The ionisation energy, band gap and electron affinity of films that contain antimony compared

Here we look at 7 films that contain antimony. Their ionisation energy, band gap and electron affinity, given in the table, come from calculations with r2SCAN carried out in VASP. The calculations were done on structures relaxed beforehand with a separate method, PBE.

```
crystal               crystal structure                     film  ionisation energy (eV)  band gap (eV)  electron affinity (eV)
GaAlSb2(11-20)                     P3m1                    4.4 Å                   5.440           1.66                   3.784
Ga5Sb2As2P(100)                    Imm2                    4.2 Å                   5.382           1.56                   3.823
CuSbSe2(010)                       Pnma                    6.1 Å                   5.133           0.91                   4.222
GaInSb2(11-20)                     P3m1                    9.1 Å                   4.974           1.13                   3.843
Al2Ga2BiSb2As(11-20)                  –   9 Å, As at the surface                   4.917           0.89                   4.030
Al10Ga5Sb6As9(100)                    –  10 Å, Sb at the surface                   4.882           0.61                   4.277
Al4Ga2Sb3As3(100)                     –   8 Å, Sb at the surface                   4.870           0.84                   4.033
```

The band gap ranges from 0.61 eV for Al10Ga5Sb6As9(100) up to 1.66 eV for GaAlSb2(11-20). If we order the crystals by ionisation energy, the band gap mostly increases along the list, so a higher ionisation energy tends to come with a larger band gap. CuSbSe2(010) and GaInSb2(11-20) go against this tendency. CuSbSe2(010) has the higher ionisation energy (5.133 eV against 4.974 eV), yet its band gap is smaller: 0.91 eV against 1.13 eV.